Calculations with r2SCAN in GPAW 26.7.0 give the formation energy and density of states near the Fermi level of 10 crystals of four elements. The table collects the results. The column for mean atomic mass is taken from the formula alone, not from the calculations.

```
crystal	structure	formation energy (eV/atom)	DOS within 0.2 eV of the Fermi level (states/eV per atom)	mean atomic mass (u)
TiNbPb2O6	P4/mmm	-2.3649	0.240	65.12
NbSnPb2O6	I4/m	-1.8262	0.569	72.20
HfTaNb2N4	P2/m	-1.2879	0.383	75.16
Ti2Al2RhRu3	P4/mmm	-0.8581	0.305	69.48
TiTaNbC3	P3m1	-0.8529	0.313	59.63
HfNbRu4Si4	P4/mmm	-0.5895	0.562	78.80
LiZnPtSn	F-43m	-0.5231	0.252	96.53
NbWAs2P2	Cm	-0.4326	0.439	81.42
LuYZrTa	Pmm2	0.2300	0.966	134.01
Cd3BiAs2N	P-6m2	0.2564	0.167	101.44
```

Knowing the density of states near the Fermi level of a crystal in this table does not tell us much about its mean atomic mass. The density of states near the Fermi level reaches its maximum for LuYZrTa and its minimum for Cd3BiAs2N. The two values are 0.966 states/eV per atom and 0.167 states/eV per atom.